# Calculated values: change in volume per atom, maximum atomic spin moment and maximum gap near the Fermi level of point defects in crystals that contain indium

All values in the table were calculated with PBE in VASP 6.6.1 and give the change in volume per atom, maximum atomic spin moment and maximum gap near the Fermi level of 7 point defects in crystals that contain indium.

```
crystal,crystal structure,defect,change in volume (%),max. spin moment of an atom (μB),max. gap near the Fermi level (eV)
ScAl4InN6,Cm,8.33% Cd,2.7,0.26,2.136
GaIn3O6,R3,"Cd-doped, cell of 40 atoms",2.5,0.10,0.856
In3BiO6,R3,"Pb-doped, cell of 30 atoms",2.3,0.19,1.101
Al2GaInO6,R3,8.33% N,1.1,0.51,1.506
AlIn2N3,P3m1,"C-doped, cell of 36 atoms",0.7,0.22,0.270
GaInO3,R32,"Mo-doped, cell of 40 atoms",-0.4,2.26,1.573
Al2In3AsP4,Cm,"Ti-doped, cell of 30 atoms",-0.9,0.73,0.752
```

Among these crystals, Mo-doped GaInO3 has the largest maximum atomic spin moment, at 2.26 μB, and Cd-doped GaIn3O6 the smallest maximum atomic spin moment, at 0.10 μB. A larger maximum atomic spin moment mostly goes with a smaller change in volume per atom. Against this tendency, ScAl4InN6 with 8.33% Cd has a larger maximum atomic spin moment than Pb-doped In3BiO6 (0.26 μB and 0.19 μB) and still a larger change in volume per atom (2.7 % and 2.3 %).